### Crystals that contain vanadium: volume per atom and density

The table lists volume per atom and density for 7 crystals that contain vanadium, calculated with PBEsol in VASP. The mean atomic mass depends only on the formula of a crystal and is therefore not part of the calculated results.

```
crystal             mean atomic mass (u)  volume per atom (Å³)  density (g/cm³)
V3Ag2TeS6 (P-62m)                  57.38                  16.9              5.6
VNiPt (P4/mmm)                    101.57                  14.5             11.6
Ta2VWSi6Ge2 (I4mm)                 75.87                  14.1              8.9
Ti3VAl2C2 (P3m1)                   34.07                  13.1              4.3
VCr5Co4 (P4/mmm)                   54.67                  11.2              8.1
Nb2V2N5 (Cm)                       39.75                  10.1              6.6
VBO4 (Cmmm)                        20.96                   8.1              4.3
```

In most pairs of crystals, the one with the larger volume per atom also has the higher mean atomic mass. The tendency does not hold for V3Ag2TeS6 and VNiPt. Although the volume per atom of V3Ag2TeS6 is larger (16.9 Å³ compared with 14.5 Å³), its mean atomic mass of 57.38 u is lower than the 101.57 u of VNiPt.